Poisson's ratio, band gap and mean nearest-neighbour distance of crystals that contain sulfur, a worked exercise

Consider the following 9 crystals that contain sulfur. Their Poisson's ratio, band gap and mean nearest-neighbour distance were calculated using SIESTA at the vdW-DF-cx level, and the results are given in the table. The mean atomic mass is not a result of the calculations. It follows directly from the chemical formula.

```
crystal           Poisson's ratio  band gap (eV)  mean nearest-neighbour distance (Å)  mean atomic mass (u)
CaAl2S4 (spinel)             0.42           2.46                               2.4968                    32
MgHgS2 (R3m)                 0.39           0.84                               2.4964                    72
ZnS (P6_3mc)                 0.35           2.38                               2.3272                    49
WS2 (Pa-3)                   0.34           0.00                               2.4167                    83
ReSeS (P-3m1)                0.28           0.00                               2.4496                    99
LiBiSO (P4/nmm)              0.26           1.41                               2.4028                    66
SnS2 (R-3m)                  0.23           0.67                               2.6091                    61
GeS2 (I-42d)                 0.22           1.83                               2.2716                    46
CaS (rock salt)              0.22           2.29                               2.8332                    36
```

Knowing the band gap of a crystal in this table tells us little about its Poisson's ratio.